### Crystals of space group P6_3/mmc: volume per atom and density

This entry gives volume per atom and density for 9 crystals of space group P6_3/mmc. The values come from revPBE+D4 calculations in VASP. Mean atomic mass comes from the formula alone, not from the calculations.

```
crystal  volume per atom (Å³)  mean atomic mass (u)  density (g/cm³)
C                        5.59                    12             3.57
BN                       8.26                    12             2.50
Ni2Si                   10.54                    48             7.64
Re                      14.62                   186            21.15
MoS2                    16.77                    53             5.28
WS2                     16.87                    83             8.14
MoSe2                   19.38                    85             7.25
Mg                      23.06                    24             1.75
MoTe2                   23.76                   117             8.18
```

The highest density is that of Re, at 21.15 g/cm³. The lowest density is that of Mg, at 1.75 g/cm³. Density and mean atomic mass tend to rise together. Where the density is higher, the mean atomic mass is mostly higher. An example that breaks the trend is C, whose density of 3.57 g/cm³ is higher than the 1.75 g/cm³ of Mg, but whose mean atomic mass of 12 u is lower than the 24 u of Mg. Density is mean atomic mass over volume per atom. Mg has the heavier atoms, but its volume per atom of 23.06 Å³ exceeds the 5.59 Å³ of C by enough to make it less dense. The series MoS2 5.28 g/cm³, MoSe2 7.25 g/cm³, MoTe2 8.18 g/cm³ replaces one element by the next one down its group. The density increases every time.